## Calculated formation energies of crystals that contain fluorine

For 12 crystals that contain fluorine, we calculated the formation energies with RPA@r2SCAN, using VASP 6.6.1, and gathered the results in the table. The structures themselves were not relaxed in these calculations. That step had been done earlier with r2SCAN. The average atomic mass comes from the chemical formula rather than from the calculations.

```
crystal   structure  mean atomic mass (u)  formation energy (eV/atom)
CaF2       fluorite                  26.0                     −4.1917
CaF2       P6_3/mmc                  26.0                     −3.9848
HfVF6         Fm-3m                  42.9                     −3.5137
TiZnF6          R-3                  28.4                     −3.1180
CaHgF4       P4/mmm                  52.8                     −2.8362
SiF3          Fm-3m                  21.3                     −2.6598
La2HS2F       P-6m2                  60.3                     −2.5771
La2HSeSF       P3m1                  68.1                     −2.5041
SnF3          Fm-3m                  43.9                     −2.4628
La2HSe2F      P-6m2                  76.0                     −2.4325
GeF3          Fm-3m                  32.4                     −2.2905
HgHF         P4/nmm                  73.5                     −0.2618
```

No crystal in the table exceeds the formation energy of HgHF, at −0.2618 eV/atom, and none falls below that of CaF2 (fluorite), at −4.1917 eV/atom. Look down the table and a trend appears: crystals whose formation energy is higher usually have a mean atomic mass that is higher.

Not every crystal fits. GeF3 has a formation energy of −2.2905 eV/atom and La2HS2F one of −2.5771 eV/atom, so the formation energy of GeF3 is higher. Yet the mean atomic mass of GeF3 is lower: 32.4 u against 60.3 u. Although the formation energy of La2HSeSF (−2.5041 eV/atom) is close to that of SnF3 (−2.4628 eV/atom), the two differ clearly in mean atomic mass: 68.1 u for La2HSeSF, 43.9 u for SnF3.